### Band gaps of crystals of space group I4_1/amd that contain oxygen

The table lists the band gaps of 7 crystals of space group I4_1/amd that contain oxygen, calculated with r2SCAN0 in VASP. Geometries come from a prior relaxation with PBEsol. The formula, not the calculation, gives the mean atomic mass.

| crystal | mean atomic mass (u) | band gap (eV) |
|---|---|---|
| CsReO4 | 64 | 6.777 |
| HfTiO4 | 48 | 6.420 |
| ScAgO2 | 46 | 2.585 |
| TiSnO4 | 38 | 5.622 |
| KScO2 | 29 | 5.403 |
| NaScO2 | 25 | 6.462 |
| LiScO2 | 21 | 6.932 |

The largest band gap belongs to LiScO2 (6.932 eV), the smallest band gap to ScAgO2 (2.585 eV). In this table, the band gap does not follow the mean atomic mass in any clear way. Series with one element going down a group: LiScO2 6.932 eV, NaScO2 6.462 eV, KScO2 5.403 eV. The band gap falls throughout.